### Calculated maximum zone-centre phonon frequency without LO shift and mean nearest-neighbour distance of crystals that contain niobium

Using the unnamed code with LDA, I obtained maximum zone-centre phonon frequency without LO shift and mean nearest-neighbour distance for 7 crystals that contain niobium. These are listed in the table.

```
crystal,structure,"max. phonon at Γ, no LO shift (cm⁻¹)",mean nearest-neighbour distance (Å)
Nb3Sb,Pm-3n,249,2.6780
Cs2Nb2I3Br3,Amm2,295,2.8646
Ta2NbN3,R32,594,2.1975
NbAs,I4_1md,276,2.5879
TaNbN2,Imm2,602,2.2005
YNbSiGeSe8,I-4m2,478,2.3817
Ta2Nb4C3,C2/m,659,2.1639
```

The largest value of maximum zone-centre phonon frequency without LO shift in this set, 659 cm⁻¹, is that of Ta2Nb4C3. The smallest, 249 cm⁻¹, is that of Nb3Sb. Sorting by mean nearest-neighbour distance shows a tendency: the crystals with a larger mean nearest-neighbour distance mostly have a lower maximum zone-centre phonon frequency without LO shift. This does not hold for Cs2Nb2I3Br3 and Nb3Sb. Although Cs2Nb2I3Br3 has the larger mean nearest-neighbour distance (2.8646 Å against 2.6780 Å), its maximum zone-centre phonon frequency without LO shift of 295 cm⁻¹ is higher than that of Nb3Sb, 249 cm⁻¹. The mean maximum zone-centre phonon frequency without LO shift is 618 cm⁻¹ for the 3 crystals that contain tantalum and 324 cm⁻¹ for those that do not.